# Effective electron mass and band gap in a set of crystals that contain chlorine

This entry holds the effective electron mass and band gap of 8 crystals that contain chlorine, as calculated with SCAN in VASP. All structures had first been relaxed using PBE. The mean atomic mass column comes from the formulas, not from the calculations.

| crystal | electron mass (mₑ) | band gap (eV) | mean atomic mass (u) |
|---|---|---|---|
| Mg2PCl (R3m) | 0.254 | 0.60 | 28.76 |
| K3BrCl2 (P-3m1) | 0.388 | 5.22 | 44.68 |
| GeSnPb2Cl8 (P2/m) | 0.524 | 2.86 | 74.11 |
| Ag3BrCl2 (Immm) | 0.258 | 1.24 | 79.07 |
| Cs2Sn2Br3Cl3 (Amm2) | 0.213 | 1.33 | 84.93 |
| PbClF (P4/nmm) | 0.460 | 3.75 | 87.22 |
| Cs2SnPbBr3Cl3 (Pm) | 0.232 | 1.66 | 93.78 |
| Cs2Pb2Br3Cl3 (Amm2) | 0.263 | 2.33 | 102.63 |

Of all entries, K3BrCl2 shows the largest band gap (5.22 eV) and Mg2PCl the smallest (0.60 eV). Crystals with a larger effective electron mass tend to have a larger band gap as well, though not in every case. The tendency does not hold for Mg2PCl and Cs2Sn2Br3Cl3. Although Mg2PCl has the larger effective electron mass, 0.254 mₑ compared with 0.213 mₑ, its band gap of 0.60 eV is smaller than the 1.33 eV of Cs2Sn2Br3Cl3.